For 8 crystals that contain calcium, the density, volume per atom and minimum direct gap were calculated with PBE, using GPAW. The results are gathered in the table below. Unlike the other columns, the mean atomic mass does not come from the calculations but from the formula of each crystal.

```
crystal	density (g/cm³)	mean atomic mass (u)	volume per atom (Å³)	minimum direct gap (eV)
CaCl2 (fluorite)	2.41	37	25.503	4.9
CaMgF4 (P4/mmm)	3.19	23	12.185	6.2
SrCaF4 (R-3m)	3.67	34	15.373	7.0
CaZn2As2 (P-3m1)	4.99	64	21.362	0.4
CaMgF4 (Pmn2_1)	3.33	23	11.665	6.3
CaMgPI (R3m)	3.36	56	27.424	2.3
Rb2CaHfSe4 (C2/m)	4.91	88	29.847	1.1
CaHfTiPbO6 (I-4)	7.36	57	12.855	2.7
```

The mean atomic mass and the minimum direct gap tend to move in opposite directions: where the mean atomic mass is higher, the minimum direct gap is mostly smaller. SrCaF4 and CaMgF4 (P4/mmm) are one example that goes against this tendency. SrCaF4 has the higher mean atomic mass (34 u against 23 u), but its minimum direct gap is larger: 7.0 eV against 6.2 eV. It should be kept in mind that these calculations say nothing about whether every crystal here can be made. Some are known only as calculated structures.